**Crystals of four elements compared by density and mean nearest-neighbour distance**

This table covers 9 crystals of four elements. Its columns hold the density and mean nearest-neighbour distance, which we obtain from PBEsol calculations in VASP. We obtain the mean atomic mass from the formula alone, not from the calculations.

| crystal | mean atomic mass (u) | density (g/cm³) | mean nearest-neighbour distance (Å) |
|---|---|---|---|
| ZnSn2Pb3Te6 (P4mm) | 141 | 7.5 | 3.0148 |
| Cs2LiAsBr6 (P4/mmm) | 83 | 4.4 | 2.8113 |
| ZnCdHg4Te6 (Cm) | 145 | 7.2 | 2.7398 |
| CdAu2SnSe4 (I-42m) | 118 | 7.2 | 2.5835 |
| Al4Sb2AsP (I-4) | 57 | 3.8 | 2.4682 |
| CoPt3Si2Ge2 (Pm) | 106 | 12.0 | 2.3936 |
| GaAgSO (R3m) | 56 | 6.6 | 2.3023 |
| NbSn2BiO6 (P4/mmm) | 64 | 7.2 | 2.2089 |
| ZrHf2GeO8 (P-4m2) | 54 | 8.4 | 2.0037 |

ZnSn2Pb3Te6 has the largest mean nearest-neighbour distance in the table, 3.0148 Å, and ZrHf2GeO8 has the smallest mean nearest-neighbour distance, 2.0037 Å. The mean atomic mass and the mean nearest-neighbour distance mostly go up together in this table. Compare CdAu2SnSe4 and Cs2LiAsBr6. The mean atomic mass of CdAu2SnSe4 is higher, 118 u against 83 u, but its mean nearest-neighbour distance is smaller: 2.5835 Å against 2.8113 Å.